Crystals of space group R-3 that contain fluorine and their volume per atom and band gap

For 10 crystals of space group R-3 that contain fluorine we ran PBE calculations in VASP. The table shows the resulting volume per atom and band gap. The mean atomic mass column is not computed by the method. It is fixed by the formula of each crystal.

| crystal | volume per atom (Å³) | mean atomic mass (u) | band gap (eV) |
|---|---|---|---|
| LiTaF6 | 15.68 | 37.73 | 6.1 |
| CaSnF6 | 18.51 | 34.10 | 5.4 |
| LiNbF6 | 15.39 | 26.73 | 5.3 |
| CsAsF6 | 18.71 | 40.23 | 5.1 |
| CsSbF6 | 20.06 | 46.08 | 5.0 |
| CsBiF6 | 20.79 | 56.98 | 2.9 |
| BePdF6 | 10.64 | 28.68 | 1.5 |
| Li3VF6 | 10.87 | 18.57 | 0.0 |
| LiRhF6 | 13.26 | 27.98 | 0.0 |
| Li3CoF6 | 10.38 | 19.37 | 0.0 |

The largest volume per atom in the table belongs to CsBiF6 (20.79 Å³). The smallest volume per atom belongs to Li3CoF6 (10.38 Å³). If you compare pairs of crystals, the one with the higher mean atomic mass mostly also has the larger volume per atom. An example that breaks the pattern: BePdF6 (mean atomic mass 28.68 u, volume per atom 10.64 Å³) and LiNbF6 (mean atomic mass 26.73 u, volume per atom 15.39 Å³). Although the mean atomic mass of BePdF6 is higher, its volume per atom is smaller. In the series CsAsF6 18.71 Å³, CsSbF6 20.06 Å³, CsBiF6 20.79 Å³, only one element changes, moving down a group, and the volume per atom increases every time. Crystals that contain caesium (3 of them) have a mean volume per atom of 19.85 Å³, whereas the other crystals average 13.53 Å³.